**Crystals of space group Cmmm: band gaps**

I calculated the band gaps of 8 crystals of space group Cmmm with HSE06, using the unnamed code, and put the results in the table below. The crystal structures come from a prior PBE relaxation. The average atomic mass is fixed by the formula, so it doesn't depend on the calculations.

```json
[
  {"crystal": "TaTeO", "mean atomic mass (u)": 108, "band gap (eV)": 0.000},
  {"crystal": "WMoO4", "mean atomic mass (u)": 57, "band gap (eV)": 0.000},
  {"crystal": "TiWO4", "mean atomic mass (u)": 49, "band gap (eV)": 0.000},
  {"crystal": "Zr2Sn3O10", "mean atomic mass (u)": 47, "band gap (eV)": 3.897},
  {"crystal": "HfSiO4", "mean atomic mass (u)": 45, "band gap (eV)": 3.466},
  {"crystal": "Sc2TaNbO8", "mean atomic mass (u)": 41, "band gap (eV)": 3.729},
  {"crystal": "Ti2Sn3O10", "mean atomic mass (u)": 41, "band gap (eV)": 3.315},
  {"crystal": "SiGeO4", "mean atomic mass (u)": 27, "band gap (eV)": 4.686}
]
```

Crystals with a higher mean atomic mass mostly have a smaller band gap, though not in every case. It doesn't hold for every pair. For Zr2Sn3O10 I get a mean atomic mass of 47 u and a band gap of 3.897 eV, for Ti2Sn3O10 a mean atomic mass of 41 u and a band gap of 3.315 eV, so Zr2Sn3O10 has the higher mean atomic mass but its band gap is larger.